Each row of the table belongs to one of 14 crystals that contain oxygen and shows its formation energy, maximum atomic spin moment and volume per atom, as VASP calculates them with PBE+U.

| crystal | structure | formation energy (eV/atom) | max. spin moment of an atom (μB) | volume per atom (Å³) |
|---|---|---|---|---|
| Ba2Mn2O5 | Ima2 | -2.492 | 4.11 | 15.51 |
| CaMn2O3 | P2_1/m | -2.348 | 4.49 | 14.53 |
| Ba4Hf3VO12 | P4/mmm | -3.579 | 1.00 | 14.30 |
| CsMnSn3O8 | Pc | -2.064 | 3.92 | 14.26 |
| SrGd2Sc2O7 | I4/mmm | -3.696 | 6.85 | 13.93 |
| Na4Fe3Ag2O6 | C2/c | -1.218 | 3.68 | 13.92 |
| Na2CrP2O8 | Pba2 | -2.452 | 2.14 | 13.73 |
| VTeO4 | P2_1/c | -2.005 | 1.06 | 13.27 |
| Sr2NbVO6 | I4/mmm | -3.150 | 1.78 | 13.06 |
| Fe2P3O10 | P2_1/m | -2.399 | 4.11 | 12.01 |
| VZnFeO4 | Cmcm | -1.936 | 3.75 | 12.00 |
| Mn3AlB6O15 | R3 | -2.636 | 3.92 | 11.64 |
| CoOsO4 | C2/m | -1.419 | 2.63 | 10.82 |
| Li2VCrO4 | C2/c | -2.445 | 2.96 | 9.37 |

In this table, the formation energy and the volume per atom show no clear relation. The formation energy ranges from -3.696 eV/atom for SrGd2Sc2O7 to -1.218 eV/atom for Na4Fe3Ag2O6.